Calculated lattice parameter c, mean nearest-neighbour distance and density of crystals of space group Cc that contain nitrogen

For 9 crystals of space group Cc that contain nitrogen we calculated the lattice parameter c, mean nearest-neighbour distance and density with PET-MAD-S 1.6 in UPET. The values are set out in the following table. Mean atomic mass is included for reference. It is set by the formula and is not a calculated quantity.

```
crystal     c (Å)  mean nearest-neighbour distance (Å)  mean atomic mass (u)  density (g/cm³)
Si5GeN8      5.68                               1.7344                  23.2            3.601
Si3Ge3N8     5.77                               1.7636                  29.6            4.322
Si2GeN4      5.67                               1.7483                  26.4            4.350
Si3Ge2SnN8   5.89                               1.7662                  32.9            4.554
Ga3P2N       6.23                               2.1040                  47.5            4.699
Al2InN3      6.10                               1.9260                  35.1            4.901
Ge2SiN4      5.78                               1.7772                  32.8            5.116
AlGa2N3      5.46                               1.9084                  34.7            5.220
HfSi2N4      5.69                               1.7566                  41.5            6.465
```

There is a general tendency for the mean nearest-neighbour distance to be larger where the mean atomic mass is higher. Compare HfSi2N4 with Ge2SiN4: mean atomic mass 41.5 u against 32.8 u, mean nearest-neighbour distance 1.7566 Å against 1.7772 Å. Here the higher mean atomic mass comes with a smaller mean nearest-neighbour distance, contrary to the tendency. The mean nearest-neighbour distance ranges from 1.7344 Å for Si5GeN8 to 2.1040 Å for Ga3P2N.